Calculated maximum zone-centre phonon frequency without LO shift and Young's modulus of crystals of space group R3m

For 8 crystals of space group R3m, the maximum zone-centre phonon frequency without LO shift and Young's modulus given here were calculated with PET-MAD-S 1.6, using UPET 0.3.1.

```
crystal     max. phonon at Γ, no LO shift (cm⁻¹)  Young's modulus (GPa)
YSc3GaN5                                  671.01                  293.0
Ti3V2CN4                                  668.76                  381.0
Si6SnC                                    571.32                  141.1
Mg4CdS5                                   409.65                   52.0
Zn4CdS5                                   346.01                   75.0
Cd2PI                                     306.74                   28.0
Zn2Pb2As3P                                293.42                   74.0
ZnCd4Te5                                  186.03                   36.2
```

For most pairs of crystals in the table, the one with the higher Young's modulus also has the higher maximum zone-centre phonon frequency without LO shift. The tendency does not hold for Ti3V2CN4 and YSc3GaN5. With a Young's modulus of 381.0 GPa, Ti3V2CN4 exceeds YSc3GaN5 (293.0 GPa) in this respect, but its maximum zone-centre phonon frequency without LO shift of 668.76 cm⁻¹ is lower than that of YSc3GaN5, which is 671.01 cm⁻¹.